**A table of minimum direct gaps for crystals of two elements**

For this table we took 10 crystals of two elements and ran LAK calculations in VASP 6.6.1 to get their minimum direct gaps. We did not relax the structures in these runs. That had been done beforehand with PBE. We did not compute the mean atomic mass. We just read it off the chemical formula.

| crystal | minimum direct gap (eV) | mean atomic mass (u) |
|---|---|---|
| InTe (I4/mcm) | 0.386 | 121.2 |
| FeAs2 (Pnnm) | 0.842 | 68.6 |
| AgP2 (P2_1/c) | 1.123 | 56.6 |
| SnO2 (C2) | 2.833 | 50.2 |
| Si7Ge3 (Cm) | 1.308 | 41.4 |
| Ga2O3 (Ia-3) | 3.187 | 37.5 |
| Ti2O3 (Pnma) | 0.425 | 28.7 |
| Al2O3 (R-3) | 6.801 | 20.4 |
| SiO2 (Cc) | 5.814 | 20.0 |
| SiO2 (fluorite) | 2.899 | 20.0 |

For minimum direct gap, the range ran from 0.386 eV for InTe up to 6.801 eV for Al2O3. On the whole, mean atomic mass and minimum direct gap pulled in opposite directions here. Where the mean atomic mass was higher, the minimum direct gap was mostly smaller. One exception was SnO2 against Ti2O3. SnO2 had the higher mean atomic mass (50.2 u against 28.7 u), yet its minimum direct gap was larger, 2.833 eV against 0.425 eV. Al2O3 had a mean atomic mass of 20.4 u and SiO2 (fluorite) one of 20.0 u, nearly equal, yet the minimum direct gap of Al2O3 was 6.801 eV and that of SiO2 (fluorite) was 2.899 eV.